Calculated mean nearest-neighbour distance and density of crystals of space group P4/nmm that contain tungsten

Consider the following 8 crystals of space group P4/nmm that contain tungsten. Their mean nearest-neighbour distance and density were calculated using SIESTA 5.4.2 at the LDA level, and the results are given in the table. The mean atomic mass is not a result of the calculations. It follows directly from the chemical formula.

\begin{tabular}{lrrr}
\hline
crystal & mean atomic mass (u) & mean nearest-neighbour distance (Å) & density (g/cm³) \\
\hline
TaW & 182.39 & 2.7416 & 18.71 \\
WMo & 139.90 & 2.7069 & 15.17 \\
CuW & 123.69 & 2.5423 & 15.26 \\
WSe3 & 105.19 & 2.3403 & 5.54 \\
WS3 & 70.00 & 2.2039 & 4.30 \\
HfWO4 & 71.05 & 2.1239 & 11.84 \\
WO3 & 57.96 & 1.8299 & 7.07 \\
WMoO6 & 46.97 & 1.8171 & 5.73 \\
\hline
\end{tabular}

Of all the crystals listed, TaW has the largest mean nearest-neighbour distance (2.7416 Å) and WMoO6 the smallest (1.8171 Å). As a general tendency, where the mean nearest-neighbour distance is larger, the mean atomic mass is higher too. Compare WS3 with HfWO4. The mean nearest-neighbour distance of WS3 is larger (2.2039 Å against 2.1239 Å), while its mean atomic mass is lower (70.00 u against 71.05 u). Where only one element changes, moving down its group, the mean nearest-neighbour distance increases each time: WO3 1.8299 Å, WS3 2.2039 Å, WSe3 2.3403 Å.